Take 10 cadmium-doped crystals. Their distance to the site's neighbours and change in volume per atom, as listed below, were obtained from MACE-MPA-0 calculations in MACE.

<table>
<tr><th>crystal</th><th>crystal structure</th><th>defect</th><th>mean distance to neighbours (Å)</th><th>change in volume (%)</th></tr>
<tr><td>LuScSi2O7</td><td>C2</td><td>Cd-doped, cell of 44 atoms</td><td>2.34</td><td>1.97</td></tr>
<tr><td>Al2GaP2N</td><td>P3m1</td><td>Cd-doped, cell of 24 atoms</td><td>2.45</td><td>1.82</td></tr>
<tr><td>Al2BP3</td><td>P3m1</td><td>Cd-doped, cell of 24 atoms</td><td>2.51</td><td>1.76</td></tr>
<tr><td>AlMoB</td><td>Cmcm</td><td>Cd-doped, cell of 30 atoms</td><td>2.53</td><td>1.65</td></tr>
<tr><td>MgZnSe2</td><td>P3m1</td><td>Cd-doped, cell of 36 atoms</td><td>2.69</td><td>1.26</td></tr>
<tr><td>AlInSbAs</td><td>Pmm2</td><td>Cd-doped, cell of 32 atoms</td><td>2.76</td><td>0.03</td></tr>
<tr><td>Na4MgAu</td><td>I422</td><td>Cd-doped, cell of 24 atoms</td><td>2.85</td><td>-0.37</td></tr>
<tr><td>InSb</td><td>zinc blende</td><td>Cd-doped, cell of 32 atoms</td><td>2.86</td><td>-0.05</td></tr>
<tr><td>Li3Ga2Ag3</td><td>P-6m2</td><td>Cd-doped, cell of 24 atoms</td><td>2.90</td><td>1.34</td></tr>
<tr><td>Sc3InN</td><td>Pm-3m</td><td>Cd-doped, cell of 35 atoms</td><td>3.16</td><td>-0.09</td></tr>
</table>

In the table, Cd-doped LuScSi2O7 has the largest change in volume per atom. That value is 1.97 %. At the other end sits Cd-doped Na4MgAu, with -0.37 %. Now compare the distance to the site's neighbours with the change in volume per atom. Crystals whose distance to the site's neighbours is larger mostly have a smaller change in volume per atom. This is a tendency, not a strict rule. Not every pair follows this. For Cd-doped Li3Ga2Ag3, the distance to the site's neighbours is 2.90 Å, above the 2.76 Å of Cd-doped AlInSbAs. But the change in volume per atom of Cd-doped Li3Ga2Ag3 is 1.34 %, which is larger than the 0.03 % of Cd-doped AlInSbAs. Group the crystals. The 3 that contain indium have a mean change in volume per atom of -0.04 %. The remaining ones have a mean of 1.35 %.